11 crystals that contain vanadium with their formation energy, shear modulus, Poisson's ratio and Debye temperature, calculated with PET-OMat-S in UPET.

| crystal | structure | formation energy (eV/atom) | shear modulus (GPa) | Poisson's ratio | elastic Debye temperature (K) |
|---|---|---|---|---|---|
| VCrN2 | Pmm2 | -0.943 | 246.3 | 0.234 | 998.9 |
| Nb2VCN2 | Amm2 | -0.837 | 202.8 | 0.227 | 793.8 |
| VFeP | half-Heusler | -0.700 | 121.4 | 0.253 | 636.6 |
| TaNbVN3 | P3 | -1.072 | 154.7 | 0.271 | 609.7 |
| ZrHfVN3 | P3m1 | -1.524 | 131.6 | 0.262 | 564.9 |
| TaVC2 | Imm2 | -0.212 | 137.0 | 0.296 | 558.3 |
| V3Ga2WC2 | P3m1 | -0.420 | 116.1 | 0.229 | 530.4 |
| V3Cu | Pm-3n | 0.041 | 71.1 | 0.312 | 454.4 |
| Ti2V2PdSi3 | Pmmm | -0.482 | 61.6 | 0.326 | 452.2 |
| VFeAs2 | P-3m1 | -0.253 | 55.3 | 0.309 | 376.5 |
| TaVGe2 | R-3m | 0.088 | 41.7 | 0.365 | 277.7 |

Where formation energy is higher, Debye temperature is mostly lower. Nb2VCN2 and ZrHfVN3 go against this. Nb2VCN2 has the higher formation energy (-0.837 eV/atom against -1.524 eV/atom) but a higher Debye temperature (793.8 K against 564.9 K). Crystals that contain nitrogen (4 of them) average -1.094 eV/atom in formation energy, against -0.277 eV/atom for the others.